# A survey of crystals of four elements: computed maximum zone-centre phonon frequency without LO shift, minimum optical phonon frequency and mean nearest-neighbour distance

Gathered in the table are 12 crystals of four elements, together with their maximum zone-centre phonon frequency without LO shift, minimum optical phonon frequency and mean nearest-neighbour distance as calculated with VASP using PBEsol.

<table>
<tr><th>crystal</th><th>max. phonon at Γ, no LO shift (cm⁻¹)</th><th>min. optical phonon at Γ (cm⁻¹)</th><th>mean nearest-neighbour distance (Å)</th></tr>
<tr><td>HfNbSn2O6 (P4/mmm)</td><td>706</td><td>-132</td><td>2.18</td></tr>
<tr><td>Sr2ScBiO6 (R-3)</td><td>694</td><td>-47</td><td>2.17</td></tr>
<tr><td>Y2ScGaN4 (C2/m)</td><td>597</td><td>-43</td><td>2.22</td></tr>
<tr><td>AlGa3In2Sb6 (P3m1)</td><td>315</td><td>25</td><td>2.69</td></tr>
<tr><td>Tl2BiSbSe4 (C2/m)</td><td>150</td><td>39</td><td>2.97</td></tr>
<tr><td>YGa2InN4 (P3m1)</td><td>659</td><td>52</td><td>2.03</td></tr>
<tr><td>La2SiGeO7 (Cm)</td><td>952</td><td>58</td><td>1.82</td></tr>
<tr><td>ScAlAsP (Pmm2)</td><td>366</td><td>76</td><td>2.45</td></tr>
<tr><td>Hf2SiGeO8 (Cmm2)</td><td>843</td><td>77</td><td>1.87</td></tr>
<tr><td>RbAlC2O6 (R-3)</td><td>1439</td><td>89</td><td>1.51</td></tr>
<tr><td>MnInNiRh (Pmmm)</td><td>246</td><td>114</td><td>2.65</td></tr>
<tr><td>TaMo2CN2 (P3m1)</td><td>704</td><td>148</td><td>2.17</td></tr>
</table>

The data suggest that the mean nearest-neighbour distance is generally smaller in crystals whose maximum zone-centre phonon frequency without LO shift is higher. A counterexample is provided by HfNbSn2O6, whose maximum zone-centre phonon frequency without LO shift is higher than that of YGa2InN4 (706 cm⁻¹ against 659 cm⁻¹) while its mean nearest-neighbour distance is larger (2.18 Å against 2.03 Å). At one end of the range of mean nearest-neighbour distances stands Tl2BiSbSe4 with 2.97 Å, at the other RbAlC2O6 with 1.51 Å. Where the table reports a negative phonon frequency, this should be read as an imaginary frequency, which in turn shows that the crystal is not stable in the form considered.